### Fermi velocity and longitudinal speed of sound of crystals with the Heusler structure from calculation

The table lists the Fermi velocity and longitudinal speed of sound of 7 crystals with the Heusler structure, calculated with r2SCAN in VASP 6.6.1.

| crystal | mean Fermi velocity (×10⁵ m/s) | longitudinal speed of sound (km/s) |
|---|---|---|
| TiAlRu2 | 3.435 | 6.6 |
| MnRu2Sn | 3.102 | 5.7 |
| TiTaRu2 | 3.561 | 5.6 |
| V2CrFe | 3.423 | 7.5 |
| LaTlHg2 | 6.057 | 2.5 |
| AlGaRu2 | 5.229 | 6.4 |
| MgNi2Sn | 6.684 | 5.2 |

The longitudinal speed of sound is highest for V2CrFe (7.5 km/s) and lowest for LaTlHg2 (2.5 km/s). Where the Fermi velocity is higher, the longitudinal speed of sound is usually lower. The trend does not hold for TiAlRu2 and MnRu2Sn. Although the Fermi velocity of TiAlRu2 is higher (3.435 ×10⁵ m/s compared with 3.102 ×10⁵ m/s), its longitudinal speed of sound is higher, at 6.6 km/s against 5.7 km/s.